### Calculated band gap, mean nearest-neighbour distance and density of crystals that contain oxygen

The table lists the band gap, mean nearest-neighbour distance and density of 16 crystals that contain oxygen, calculated with optB86b-vdW+U in VASP 6.6.1.

```
crystal            band gap (eV)  mean nearest-neighbour distance (Å)  density (g/cm³)
InCuO2 (P6_3/mmc)            0.5                               1.9260              6.3
AlCuO2 (P6_3/mmc)            2.2                               1.8746              5.1
BaTiSnPbO6 (Pm)              2.2                               2.1217              7.5
Cu6SiO8 (F-43m)              0.6                               1.8176              4.2
GaInO2 (P4mm)                0.0                               2.0430              5.6
LiGaO2 (P4mm)                0.0                               1.8978              3.4
CeO2 (fluorite)              2.3                               2.3704              7.0
SiSn6O8 (F-43m)              1.4                               1.9569              5.2
BaSn2PbO6 (Pmm2)             0.9                               2.1940              7.9
MgZnO2 (P-3m1)               3.2                               2.0914              5.5
GaHgO2 (P4mm)                0.0                               2.0662              8.5
CuScO2 (P6_3/mmc)            2.8                               1.9009              4.6
GaCuO2 (P4mm)                0.0                               1.9864              5.4
SiPb6O8 (F-43m)              2.1                               2.0205              7.8
SiGe6O8 (F-43m)              2.4                               1.8497              4.1
GaCuO2 (P6_3/mmc)            1.2                               1.8900              6.2
```

- With 8.5 g/cm³, GaHgO2 has the highest density of all, while the density of LiGaO2, 3.4 g/cm³, is the lowest in the table.
- A higher density is, for the most part, accompanied by a larger mean nearest-neighbour distance.
- Compare GaHgO2 and CeO2: the first has the higher density, 8.5 g/cm³ against 7.0 g/cm³, but its mean nearest-neighbour distance is smaller, 2.0662 Å against 2.3704 Å.
- GaCuO2 (P6_3/mmc) and SiSn6O8 form a second exception: GaCuO2 (P6_3/mmc) has the higher density (6.2 g/cm³ against 5.2 g/cm³), yet its mean nearest-neighbour distance is smaller (1.8900 Å against 1.9569 Å).
- Among the crystals, 3 contain lead. Their densities average 7.7 g/cm³, those of the others 5.5 g/cm³.